## On the volume per atom and density of crystals that contain nitrogen

For 17 crystals that contain nitrogen, the table gives the volume per atom and density as calculated with PET-OMAD-S in UPET 0.3.1. Only the mean atomic mass comes from the formula. It is not an outcome of the calculations.

| crystal | structure | volume per atom (Å³) | mean atomic mass (u) | density (g/cm³) |
|---|---|---|---|---|
| B4AsN3 | Pmm2 | 7.50 | 20.02 | 4.435 |
| TaCr5N6 | P-6m2 | 8.37 | 43.75 | 8.678 |
| GaBN2 | R3m | 8.57 | 27.14 | 5.259 |
| Al2BN3 | P3m1 | 8.98 | 17.80 | 3.291 |
| HfNb2VN4 | P2/m | 10.27 | 58.91 | 9.525 |
| Y2Sc3Al3InN9 | P31m | 11.01 | 35.25 | 5.316 |
| GaB3As2N2 | P3m1 | 11.15 | 35.00 | 5.214 |
| CuAsN2 | I-42d | 11.17 | 41.62 | 6.186 |
| Sc4InBN6 | Cm | 11.21 | 32.46 | 4.808 |
| HfNbCN | R3m | 11.27 | 74.35 | 10.951 |
| Y3Sc2Al3N8 | Cm | 11.31 | 34.35 | 5.043 |
| YSc2AlN4 | Cccm | 11.40 | 32.73 | 4.767 |
| W2MoN3 | P3m1 | 11.49 | 84.28 | 12.176 |
| ZrNbCN | P4mm | 11.50 | 52.54 | 7.587 |
| Zr3Ge3N8 | R-3m | 11.82 | 43.12 | 6.057 |
| TiWN | P3m1 | 11.89 | 81.90 | 11.436 |
| Y2Sc5N7 | R-3m | 12.02 | 35.76 | 4.941 |

The mean atomic mass and the density mostly rise together: crystals with a higher mean atomic mass usually show a higher density. Y2Sc5N7 and GaBN2 go against this tendency: Y2Sc5N7 has the higher mean atomic mass of the two (35.76 u against 27.14 u), yet its density, 4.941 g/cm³, is lower than that of GaBN2, 5.259 g/cm³.

The volume per atom of Y2Sc5N7 is 12.02 Å³, while that of GaBN2 is 8.57 Å³. This difference outweighs the heavier atoms of Y2Sc5N7 and makes it the less dense crystal. Of the crystals in the table, W2MoN3 has the highest density, 12.176 g/cm³, and Al2BN3 the lowest density, 3.291 g/cm³.